This table gives mean nearest-neighbour distance, density and band gap for 12 crystals of space group Cm that contain arsenic. The values are not measured. They were calculated with r2SCAN, using the unnamed code.

```
crystal       mean nearest-neighbour distance (Å)  density (g/cm³)  band gap (eV)
VMoGe3As                                     2.62            8.180           0.00
AlGa3AsN3                                    2.01            5.412           0.00
Cd2Sn2AsP3                                   2.53            4.966           0.00
Ge2SnPbAs2P2                                 2.55            6.445           0.00
In5As4P                                      2.61            5.381           0.25
Ga4SbAs2P                                    2.43            5.130           0.38
Ga6Sb4AsP                                    2.49            5.346           0.44
Ga3SbAsP                                     2.43            5.096           0.58
AlGa4Sb3As2                                  2.54            5.175           0.72
Al3In5As4P4                                  2.48            4.498           1.14
Al3Ga3AsP5                                   2.37            3.459           1.85
Al6SbAs4P                                    2.44            3.624           1.87
```

Crystals with a larger band gap mostly have a lower density. This is a tendency, not a strict rule. Ga6Sb4AsP and Cd2Sn2AsP3 do not follow this tendency. Ga6Sb4AsP has the larger band gap (0.44 eV against 0.00 eV), but its density is higher (5.346 g/cm³ against 4.966 g/cm³). Averaged over the 5 crystals that contain aluminium, the band gap is 1.12 eV. Averaged over the rest, it is 0.24 eV.